# Computed distance to the site's neighbours and substitution energy in point defects in crystals that contain germanium

The following table gives the distance to the site's neighbours and substitution energy of 10 point defects in crystals that contain germanium. Every value in it was calculated with MACE-MPA-0 in MACE 0.3.16.

<table>
<tr><th>crystal</th><th>crystal structure</th><th>defect</th><th>mean distance to neighbours (Å)</th><th>substitution energy (eV)</th></tr>
<tr><td>CdGeP2</td><td>I-42d</td><td>Ti-doped, cell of 32 atoms</td><td>2.4235</td><td>-0.393</td></tr>
<tr><td>ZnAg2GeSe4</td><td>I-4</td><td>Sn-doped, cell of 40 atoms</td><td>2.5901</td><td>-0.256</td></tr>
<tr><td>Al2GePbI2</td><td>–</td><td>In-doped, sheet, cell of 24 atoms</td><td>3.0330</td><td>-0.029</td></tr>
<tr><td>GeSn</td><td>P-3m1</td><td>Sb-doped, cell of 36 atoms</td><td>2.8003</td><td>-0.016</td></tr>
<tr><td>Si3Ge7</td><td>R3m</td><td>As-doped, cell of 30 atoms</td><td>2.4899</td><td>0.019</td></tr>
<tr><td>SiGe3Sn2</td><td>P3m1</td><td>Sb-doped, cell of 36 atoms</td><td>2.8357</td><td>0.067</td></tr>
<tr><td>Sc2Au2GeSn</td><td>P-4m2</td><td>Mg-doped, cell of 24 atoms</td><td>2.7397</td><td>1.176</td></tr>
<tr><td>SiGeN2O</td><td>P2_1</td><td>B-doped, cell of 30 atoms</td><td>1.5640</td><td>1.628</td></tr>
<tr><td>Sc2Ge2Te4Se</td><td>Cm</td><td>Pb-doped, cell of 36 atoms</td><td>3.1577</td><td>2.160</td></tr>
<tr><td>Si4GeSnN8</td><td>Pm</td><td>Ga-doped, cell of 28 atoms</td><td>1.8768</td><td>3.058</td></tr>
</table>

A plot of distance to the site's neighbours against substitution energy for these crystals would show no clear trend. The defects are neutral, and their energies are for atoms exchanged with the pure elements.